Density and volume per atom computed for crystals that contain oxygen

This table contains calculated values of density and volume per atom for 12 crystals that contain oxygen. The calculations used PET-OMat-S and were carried out in UPET. Unlike the other quantities, the mean atomic mass requires no calculation of the crystal. It is fixed by the formula.

| crystal | structure | density (g/cm³) | mean atomic mass (u) | volume per atom (Å³) |
|---|---|---|---|---|
| EuBi2BrO4 | P4/mmm | 8.02 | 89.2 | 18.5 |
| Hf2TiN2O | I4/mmm | 11.15 | 74.8 | 11.1 |
| TaNO | C2/m | 8.50 | 70.3 | 13.7 |
| In3O4 | Fd-3m | 6.57 | 58.4 | 14.7 |
| CoCuRh4O8 | F-43m | 6.95 | 47.3 | 11.3 |
| TaAlO4 | P-4m2 | 7.43 | 45.3 | 10.1 |
| TiSn3O8 | C2/m | 6.06 | 44.3 | 12.1 |
| Y2ZnO4 | R3m | 4.94 | 43.9 | 14.7 |
| GeO2 | C222_1 | 3.42 | 34.9 | 16.9 |
| Sc2TiInO6 | R3 | 4.82 | 34.9 | 12.0 |
| CdSO4 | Cmcm | 4.16 | 34.7 | 13.9 |
| Mg4SiPbO8 | F-43m | 4.91 | 32.9 | 11.1 |

On the whole, mean atomic mass follows density. Entries with a higher density mostly show a higher mean atomic mass. Compare Mg4SiPbO8 (density 4.91 g/cm³, mean atomic mass 32.9 u) with GeO2 (density 3.42 g/cm³, mean atomic mass 34.9 u). Here the crystal with the higher density has the lower mean atomic mass.

Density is mean atomic mass divided by volume per atom. For GeO2 the volume per atom is 16.9 Å³, for Mg4SiPbO8 it is 11.1 Å³. The larger volume makes GeO2 the less dense of the two, even with its heavier atoms. The highest density in the table belongs to Hf2TiN2O (11.15 g/cm³), the lowest to GeO2 (3.42 g/cm³).